Crystals of three elements: mean nearest-neighbour distance and density

We calculated the mean nearest-neighbour distance and density of 11 crystals of three elements with PET-MAD-S 1.6, using UPET. The results are shown in the table below. Unlike the other columns, the mean atomic mass needs no calculation of this kind. We can work it out from the formula alone.

```
crystal,structure,mean atomic mass (u),mean nearest-neighbour distance (Å),density (g/cm³)
NbAlO4,P-4m2,31,1.896,5.2
SrMgF4,P4/mmm,31,2.267,4.0
V2GaO4,spinel,34,1.888,5.6
AlCo3C,Pm-3m,43,1.997,7.1
ZrHfO4,Pban,56,2.061,8.2
MgCd2S3,P3m1,58,2.495,3.9
CsSnF3,cubic perovskite,62,2.560,4.9
CsLiBr2,P4/nmm,75,2.845,3.7
ZrTa2C3,P-3m1,82,2.257,11.5
CdSn2As2,R-3m,100,2.790,6.7
Hf2InC,P6_3/mmc,121,2.479,11.5
```

The mean nearest-neighbour distance and the mean atomic mass tend to go together here. In most cases, a crystal whose mean nearest-neighbour distance is larger also has a mean atomic mass that is higher, although there can be exceptions. MgCd2S3 does not follow this pattern. Its mean nearest-neighbour distance of 2.495 Å is larger than the 2.257 Å of ZrTa2C3, yet its mean atomic mass, 58 u, is lower than that of ZrTa2C3 (82 u). Likewise, CsLiBr2 and Hf2InC do not fit the tendency. The mean nearest-neighbour distance of CsLiBr2 (2.845 Å) is larger than that of Hf2InC (2.479 Å), while the mean atomic mass of CsLiBr2 (75 u) is lower than the mean atomic mass of Hf2InC (121 u).